# Point defects in crystals that contain germanium, calculated maximum shift of a host atom, defect formation energy and outward shift of the neighbours

For 7 point defects in crystals that contain germanium, the maximum shift of a host atom, defect formation energy and outward shift of the neighbours were computed at the SevenNet-l3i5 level in SevenNet 0.13.0 and are listed here.

<table>
<tr><th>crystal</th><th>crystal structure</th><th>defect</th><th>max. shift of a host atom (Å)</th><th>defect formation energy (eV)</th><th>mean outward shift of neighbours (Å)</th></tr>
<tr><td>SiGe7</td><td>P3m1</td><td>Si-on-Ge antisite (site 7 of 7), cell of 32 atoms</td><td>0.06</td><td>-0.129</td><td>-0.05</td></tr>
<tr><td>Co3NiSi3Ge</td><td>R3</td><td>Ge vacancy, cell of 31 atoms</td><td>0.11</td><td>0.599</td><td>-0.03</td></tr>
<tr><td>Si2GeN4</td><td>Pm</td><td>N vacancy (site 3 of 8), cell of 27 atoms</td><td>0.15</td><td>5.192</td><td>-0.09</td></tr>
<tr><td>PdPt7Si7Ge</td><td>Pm</td><td>Ge-on-Pt antisite (site 3 of 5), cell of 32 atoms</td><td>0.21</td><td>2.196</td><td>0.03</td></tr>
<tr><td>MoSiGe</td><td>Pmn2_1</td><td>Ge vacancy (8-fold site), cell of 23 atoms</td><td>0.24</td><td>1.394</td><td>-0.09</td></tr>
<tr><td>Ga4GeO8</td><td>C2/m</td><td>Ga vacancy (6-fold site), cell of 25 atoms</td><td>0.26</td><td>9.542</td><td>0.16</td></tr>
<tr><td>HfTi2GeO8</td><td>C222</td><td>O vacancy (next to 1 Hf and 2 Ti), cell of 35 atoms</td><td>0.35</td><td>5.194</td><td>0.09</td></tr>
</table>

The largest maximum shift of a host atom in the table was found for the O vacancy in HfTi2GeO8, at 0.35 Å. The smallest maximum shift of a host atom was that of the Si-on-Ge antisite in SiGe7, at 0.06 Å. As a tendency, a higher defect formation energy went with a larger maximum shift of a host atom in this table. The N vacancy in Si2GeN4 and the Ge vacancy in MoSiGe went against the tendency. The defect formation energy was higher for the N vacancy in Si2GeN4 (5.192 eV) than for the Ge vacancy in MoSiGe (1.394 eV), while the maximum shift of a host atom of the N vacancy in Si2GeN4 (0.15 Å) was smaller than that of the Ge vacancy in MoSiGe (0.24 Å). Each defect was neutral, and atoms were exchanged with the pure elements in computing its energy.